Crystals that contain indium: calculated formation energy and c-axis Drude plasma energy

We calculate the formation energy and c-axis Drude plasma energy of 16 crystals that contain indium with PBE in VASP 6.6.1, and the table below gives the results.

```
crystal	structure	formation energy (eV/atom)	c-axis Drude plasma energy (eV)
In2Ni3Au	P-3m1	-0.1062	4.97
InAg2Au	P3m1	0.0086	7.19
TaInO2	P-6m2	-1.8357	1.42
InNi2Sb	P-6m2	-0.1992	3.91
In3Pt2	P-3m1	-0.4663	4.08
In3Ag	P4/mmm	0.0070	6.96
In3Pd2	P-3m1	-0.4584	4.56
In2Pd3	R-3m	-0.3564	6.60
In3Au	P4/mmm	-0.0729	7.57
InAu2Sb	P-6m2	-0.1614	5.64
InSn3	I4/mmm	0.0375	9.68
In3Ag	P-6m2	0.0268	8.13
Zn3In2	R-3m	0.0810	7.12
In3Ni	P4/mmm	0.0029	6.43
TaInSe2	P-6m2	-0.6439	2.82
TaInS2	P-6m2	-0.8709	2.92
```

We see c-axis Drude plasma energy and formation energy move together in most rows: a crystal with a higher c-axis Drude plasma energy usually has a higher formation energy. In2Pd3 and In2Ni3Au go against this tendency. The c-axis Drude plasma energy of In2Pd3 is higher (6.60 eV against 4.97 eV), yet its formation energy is lower (-0.3564 eV/atom against -0.1062 eV/atom). The comparison of In3Pd2 with InNi2Sb gives a further exception. Although In3Pd2 has the higher c-axis Drude plasma energy, with 4.56 eV against 3.91 eV, its formation energy (-0.4584 eV/atom) is lower than the value for InNi2Sb (-0.1992 eV/atom). The c-axis Drude plasma energy ranges from 1.42 eV for TaInO2 to 9.68 eV for InSn3. Among the crystals that contain tantalum, 3 in all, the mean c-axis Drude plasma energy is 2.39 eV. For the rest it is 6.37 eV.